The table reports Poisson's ratio, formation energy and transverse speed of sound for 9 crystals that contain silicon. These values were not measured but calculated, with SevenNet-l3i5 in SevenNet.

\begin{tabular}{lrrrr}
\hline
crystal & structure & Poisson's ratio & formation energy (eV/atom) & transverse speed of sound (km/s) \\
\hline
Sr2SiGeO6 & P4/mmm & 0.24 & -2.4398 & 4.5 \\
HfSiSn2O8 & Immm & 0.30 & -2.2504 & 3.6 \\
Zr3Si3N8 & R3 & 0.30 & -1.1114 & 3.9 \\
ZrHfCoNi3Si4 & P2 & 0.37 & -0.8005 & 2.7 \\
Zr5AlSiC3 & R3m & 0.26 & -0.7827 & 3.8 \\
HfTi3Si8 & C222 & 0.32 & -0.5692 & 3.5 \\
Hf2NiPtSi4 & Pm & 0.34 & -0.5601 & 2.0 \\
Ru2SiAs & Heusler & 0.46 & -0.2241 & 1.3 \\
Ti3SiC4 & P-43m & 0.41 & -0.1331 & 3.0 \\
\hline
\end{tabular}

In most cases, the formation energy is higher where the Poisson's ratio is higher. One deviation is seen for ZrHfCoNi3Si4 compared with HfTi3Si8: the Poisson's ratio is higher for ZrHfCoNi3Si4 (0.37) than for HfTi3Si8 (0.32), whereas the formation energy of ZrHfCoNi3Si4 (-0.8005 eV/atom) is lower than that of HfTi3Si8 (-0.5692 eV/atom). The formation energy is highest for Ti3SiC4 (-0.1331 eV/atom) and lowest for Sr2SiGeO6 (-2.4398 eV/atom).